Calculated band gap and mean nearest-neighbour distance of crystals that contain sulfur

Calculations with PBE in GPAW gave the band gap and mean nearest-neighbour distance shown here for 12 crystals that contain sulfur. Mean atomic mass: obtained from the formula, not computed.

| crystal | band gap (eV) | mean atomic mass (u) | mean nearest-neighbour distance (Å) |
|---|---|---|---|
| Rb2Al2SO3 (R-3m) | 3.07 | 38 | 2.232 |
| Be2TeS (P-4m2) | 1.67 | 44 | 2.241 |
| KPS3 (C2/m) | 1.83 | 33 | 2.297 |
| ZrIn2S2N2 (P-6m2) | 0.00 | 59 | 2.422 |
| TiSnS4 (Imma) | 0.00 | 49 | 2.482 |
| MnHgSeS (P3m1) | 0.00 | 92 | 2.488 |
| Zn2Hg2TeS3 (P3m1) | 0.00 | 94 | 2.495 |
| ZrSnS4 (P-4m2) | 0.00 | 56 | 2.526 |
| CaMgCdS3 (P-62m) | 1.60 | 45 | 2.581 |
| CeSO (half-Heusler) | 1.07 | 63 | 2.646 |
| CdHg3Te2SeS (Cm) | 0.00 | 135 | 2.689 |
| Sn3Te2S (I4/mmm) | 0.00 | 107 | 3.003 |

A higher mean atomic mass mostly goes with a larger mean nearest-neighbour distance in this set. Against the trend, ZrIn2S2N2, although its mean atomic mass (59 u) is higher than that of CaMgCdS3 (45 u), has a mean nearest-neighbour distance of 2.422 Å, which is smaller than the 2.581 Å of CaMgCdS3. The comparison of MnHgSeS with ZrSnS4 is also not in line with the tendency: MnHgSeS has the higher mean atomic mass of the two (92 u for MnHgSeS, 56 u for ZrSnS4), and nevertheless its mean nearest-neighbour distance is smaller (2.488 Å for MnHgSeS, 2.526 Å for ZrSnS4). The calculations say nothing about whether all of these crystals can be prepared. Some are purely hypothetical.